Results for point defects in crystals that contain gallium: density of states near the Fermi level and substitution energy

Calculations with PBE in Quantum ESPRESSO provide the density of states near the Fermi level and substitution energy of 8 point defects in crystals that contain gallium, which are set out in the table below.

\begin{tabular}{lrrrr}
\hline
crystal & crystal structure & defect & DOS within 0.4 eV of the Fermi level (states/eV per atom) & substitution energy (eV) \\
\hline
BaGa2H2 & P-3m1 & O-doped, cell of 30 atoms & 0.10 & -2.86 \\
GaInAsN & R3m & O-doped, cell of 28 atoms & 0.10 & -2.38 \\
La3GaBr3 & Pm-3m & S-doped, cell of 28 atoms & 0.32 & -0.82 \\
GaInP2 & R-3m & Ge-doped, cell of 28 atoms & 0.31 & -0.08 \\
BaGaCuP2 & I-4m2 & Ge-doped, cell of 25 atoms & 0.19 & 1.10 \\
AlGaPN & Pmm2 & Sn-doped, cell of 32 atoms & 0.07 & 1.22 \\
Ga2PN & P3m1 & C-doped, cell of 36 atoms & 0.10 & 1.25 \\
Nb2GaC & P6\_3/mmc & P-doped, cell of 32 atoms & 0.47 & 1.45 \\
\hline
\end{tabular}

No clear relation between the density of states near the Fermi level and the substitution energy emerges from these results. The 4 crystals that contain phosphorus have a mean substitution energy of 0.87 eV, while the remaining ones have a mean of -1.15 eV.

All defects are treated as neutral, with their energies given for the exchange of atoms with the pure elements.